**Calculated formation energy, lattice parameter c and mean nearest-neighbour distance of crystals of the WC type**

Listed here are 11 crystals of the WC type together with their formation energy, lattice parameter c and mean nearest-neighbour distance, which were computed with SevenNet-0 using SevenNet.

<table>
<tr><th>crystal</th><th>formation energy (eV/atom)</th><th>c (Å)</th><th>mean nearest-neighbour distance (Å)</th></tr>
<tr><td>NbAg</td><td>0.271</td><td>5.0633</td><td>2.8633</td></tr>
<tr><td>AlSn</td><td>0.170</td><td>3.3449</td><td>2.9332</td></tr>
<tr><td>CuAg</td><td>0.126</td><td>4.4239</td><td>2.7466</td></tr>
<tr><td>CoPd</td><td>0.089</td><td>4.2881</td><td>2.6501</td></tr>
<tr><td>ZrHf</td><td>0.003</td><td>5.1325</td><td>3.1679</td></tr>
<tr><td>RuW</td><td>−0.008</td><td>4.4868</td><td>2.7617</td></tr>
<tr><td>AgPt</td><td>−0.033</td><td>4.8097</td><td>2.8188</td></tr>
<tr><td>AgAu</td><td>−0.040</td><td>4.7867</td><td>2.9383</td></tr>
<tr><td>NbN</td><td>−0.987</td><td>2.9055</td><td>2.2468</td></tr>
<tr><td>TaN</td><td>−1.027</td><td>2.8996</td><td>2.2379</td></tr>
<tr><td>VN</td><td>−1.096</td><td>2.6474</td><td>2.0642</td></tr>
</table>

The lattice parameter c and the mean nearest-neighbour distance tend to rise together: where the lattice parameter c is larger, the mean nearest-neighbour distance is mostly larger too. RuW and AlSn go against this: RuW has the larger lattice parameter c of the two (4.4868 Å against 3.3449 Å), yet its mean nearest-neighbour distance is smaller (2.7617 Å against 2.9332 Å).

The comparison of NbAg with AgAu yields an exception too, because the lattice parameter c of NbAg is larger (5.0633 Å against 4.7867 Å) and yet its mean nearest-neighbour distance is smaller, 2.8633 Å as opposed to 2.9383 Å for AgAu. The lattice parameter c is largest for ZrHf, at 5.1325 Å, and smallest for VN, at 2.6474 Å. The lattice parameter c varies without a consistent direction in the series VN 2.6474 Å, NbN 2.9055 Å, TaN 2.8996 Å.